**Calculated volume per atom and density of crystals of two elements**

The table lists the volume per atom and density of 13 crystals of two elements, calculated with PBE in VASP. Mean atomic masses are obtained from the chemical formula, not from the calculations.

\begin{tabular}{lrrrr}
\hline
crystal & structure & volume per atom (Å³) & mean atomic mass (u) & density (g/cm³) \\
\hline
NbCd3 & Cu3Au type & 20.1 & 107.5 & 8.91 \\
Sr2Li & Cmcm & 41.0 & 60.7 & 2.46 \\
BaB & P6\_3/mmc & 26.7 & 74.1 & 4.61 \\
Te2Se & Pn-3m & 40.4 & 111.4 & 4.58 \\
ZrN & rock salt & 12.1 & 52.6 & 7.20 \\
ZrC & Cmcm & 13.7 & 51.6 & 6.27 \\
GaCo & CsCl type & 12.0 & 64.3 & 8.93 \\
Al2As5 & C2/m & 24.3 & 61.2 & 4.18 \\
HfRh3 & Cu3Au type & 15.3 & 121.8 & 13.23 \\
SiAs3 & P-3m1 & 19.5 & 63.2 & 5.38 \\
Ge2P & P4/mmm & 21.9 & 58.7 & 4.46 \\
Ga7As & P4/mmm & 19.3 & 70.4 & 6.06 \\
Cu4Mo & I4/mmm & 16.2 & 70.0 & 7.19 \\
\hline
\end{tabular}

Crystals with a higher density mostly have a smaller volume per atom. NbCd3 and ZrC run against this tendency. The density is 8.91 g/cm³ for NbCd3 and 6.27 g/cm³ for ZrC, but the volume per atom of NbCd3, 20.1 Å³, is larger than that of ZrC, 13.7 Å³. Density is mean atomic mass over volume per atom, so the heavier atoms of NbCd3 (107.5 u, against 51.6 u for ZrC) make it the denser crystal even though each atom takes up more room. The highest density belongs to HfRh3 (13.23 g/cm³). The lowest belongs to Sr2Li (2.46 g/cm³). BaB and Te2Se have almost the same density (4.61 g/cm³ and 4.58 g/cm³) but clearly different volume per atom (26.7 Å³ and 40.4 Å³).